Using the unnamed code with r2SCAN, the maximum atomic spin moment and maximum gap near the Fermi level were calculated for each of 9 point defects in crystals that contain silicon, and the table records the results. The structures used here had first been relaxed with a different method, PBE.

```
crystal     crystal structure                                      defect  max. spin moment of an atom (μB)  max. gap near the Fermi level (eV)
HfSiO4               I4_1/amd                   N-doped, cell of 36 atoms                              0.53                                3.62
SiGeO4                 P2_1/c                Ge vacancy, cell of 35 atoms                              0.50                                3.12
ZnAl6SiN8                  Pm  Al vacancy (site 1 of 4), cell of 31 atoms                              0.58                                2.67
Si3Ge3N8                   Pm  Si vacancy (site 1 of 3), cell of 27 atoms                              0.38                                2.10
ZrHfSiGeO8                I-4                   V-doped, cell of 48 atoms                              0.96                                1.32
Si3Ge2SnN8                 Pm  Ge vacancy (site 1 of 2), cell of 27 atoms                              0.74                                1.24
ZrHfSi2O8                 I-4                   P-doped, cell of 24 atoms                              0.29                                1.23
WSiO4                   I-4m2                  Sb-doped, cell of 24 atoms                              0.31                                1.17
SiGe4SnN8                 R3m  Ge vacancy (4-fold site), cell of 27 atoms                              0.64                                0.50
```

In this set, the maximum gap near the Fermi level ranged from 0.50 eV for the Ge vacancy in SiGe4SnN8 to 3.62 eV for N-doped HfSiO4. We found no clear connection between maximum gap near the Fermi level and maximum atomic spin moment among these crystals. A useful comparison was that of the Ge vacancy in Si3Ge2SnN8 with P-doped ZrHfSi2O8. Their maximum gaps near the Fermi level of 1.24 eV and 1.23 eV were almost equal, while their maximum atomic spin moments of 0.74 μB and 0.29 μB were not.